For 12 point defects in crystals that contain sulfur, the maximum shift of a host atom and gap between filled and empty levels were calculated with PBEsol in the unnamed plane-wave code and collected in the table below.

| crystal | crystal structure | defect | max. shift of a host atom (Å) | gap between filled and empty levels (eV) |
|---|---|---|---|---|
| PbS | rock salt | Pb vacancy, cell of 31 atoms | 0.074 | 0.0 |
| Zn4TeSe2S | I-42m | Se-on-S antisite, cell of 32 atoms | 0.090 | 1.3 |
| SnPb5Se2S4 | Cm | Pb vacancy (site 4 of 5), cell of 35 atoms | 0.171 | 0.0 |
| ThRbCuS3 | Cmcm | Cu vacancy, cell of 35 atoms | 0.230 | 0.0 |
| Na2H6SeSO10 | P1 | Na vacancy (site 1 of 2), cell of 39 atoms | 0.290 | 0.0 |
| Zn2Cd5Se6S | R3m | Cd vacancy (site 5 of 5), cell of 41 atoms | 0.292 | 0.0 |
| Bi2Sb2Te5S | P1 | Te vacancy (site 1 of 5), cell of 29 atoms | 0.407 | 0.2 |
| Cd5HgSeS5 | P31m | H interstitial, cell of 37 atoms | 0.501 | 0.0 |
| Mg2TeS | P3m1 | S vacancy, cell of 35 atoms | 0.525 | 1.5 |
| ZnGa2S4 | I-4 | S interstitial, cell of 36 atoms | 1.212 | 1.8 |
| CdHg4S5 | I-4m2 | Cd interstitial, cell of 31 atoms | 1.890 | 0.0 |
| Ag4Bi4Se7S | R3m | Ag interstitial, cell of 33 atoms | 2.225 | 0.0 |

The maximum shift of a host atom and the gap between filled and empty levels showed no clear relation in this table. The largest maximum shift of a host atom in the table belonged to the Ag interstitial in Ag4Bi4Se7S (2.225 Å), the smallest to the Pb vacancy in PbS (0.074 Å).